The table lists the formation energy and maximum zone-centre phonon frequency without LO shift of 8 crystals of space group P2_1/m, all calculated with SevenNet-l3i5 in SevenNet.

| crystal | formation energy (eV/atom) | max. phonon at Γ, no LO shift (cm⁻¹) |
|---|---|---|
| NiPtSiGe | −0.5130 | 331.8 |
| ZrGeO4 | −2.3836 | 831.3 |
| NiPdSi2 | −0.5022 | 364.2 |
| BaTeCNCl | −0.9628 | 2043.7 |
| Al4CuRu | −0.3298 | 385.9 |
| HfTiGe2 | −0.6311 | 270.4 |
| PtIrSi2 | −0.6865 | 398.8 |
| BaCNClO | −1.6204 | 2235.8 |

Of all entries, BaCNClO shows the highest maximum zone-centre phonon frequency without LO shift (2235.8 cm⁻¹), while HfTiGe2 shows the lowest maximum zone-centre phonon frequency without LO shift (270.4 cm⁻¹). On the whole, the crystals with the higher maximum zone-centre phonon frequency without LO shift have the lower formation energy. Compare Al4CuRu and HfTiGe2. The maximum zone-centre phonon frequency without LO shift of Al4CuRu is higher, 385.9 cm⁻¹ against 270.4 cm⁻¹, but its formation energy is higher: −0.3298 eV/atom against −0.6311 eV/atom.